Phosphorus-doped crystals: gap between filled and empty levels and maximum atomic spin moment

The table below lists the gap between filled and empty levels and maximum atomic spin moment of 6 phosphorus-doped crystals, all calculated with WC in SIESTA. The crystal structures used here had been relaxed beforehand with a different method, r2SCAN.

| crystal | crystal structure | defect | gap between filled and empty levels (eV) | max. spin moment of an atom (μB) |
|---|---|---|---|---|
| AlCuO2 | P6_3/mmc | P-doped, cell of 32 atoms | 0.0 | 0.42 |
| Mg2CdSe3 | Cc | P-doped, cell of 36 atoms | 0.2 | 0.53 |
| In2SiGeO7 | Cm | P-doped, cell of 33 atoms | 0.7 | 0.56 |
| Ba3MoO6 | C2/m | P-doped, cell of 30 atoms | 0.6 | 0.58 |
| MgSe | wurtzite | P-doped, cell of 48 atoms | 0.3 | 0.61 |
| TiSi2GeO8 | Immm | P-doped, cell of 36 atoms | 0.0 | 0.63 |

There is no evident pattern connecting the gap between filled and empty levels with the maximum atomic spin moment among these crystals.